### Crystals that contain titanium: net spin moment per atom, density and bulk modulus

This entry records net spin moment per atom, density and bulk modulus for 6 crystals that contain titanium. None of the values are measured: each comes from a PBEsol calculation in the unnamed code.

```
crystal,structure,net moment per atom (μB),density (g/cm³),bulk modulus (GPa)
TiAl10W,P312,0.04,4.47,114.08
TiZn3NiSiO8,R3m,0.14,5.42,192.37
TiCrSb2,P-3m1,0.47,7.04,98.60
YTiTa2O8,C2,0.08,7.73,174.62
TiCo6AgC2,P4/mmm,0.15,8.54,248.92
Ti2Co3Ir3,R-3m,0.21,13.82,280.23
```

Bulk modulus runs from 98.60 GPa for TiCrSb2 up to 280.23 GPa for Ti2Co3Ir3. There is a general tendency in the table for a higher bulk modulus to go with a higher density, although it does not hold for every pair. Compare TiAl10W and TiCrSb2. Although TiAl10W has the higher bulk modulus (114.08 GPa, with 98.60 GPa for TiCrSb2), its density is lower, at 4.47 g/cm³ against 7.04 g/cm³.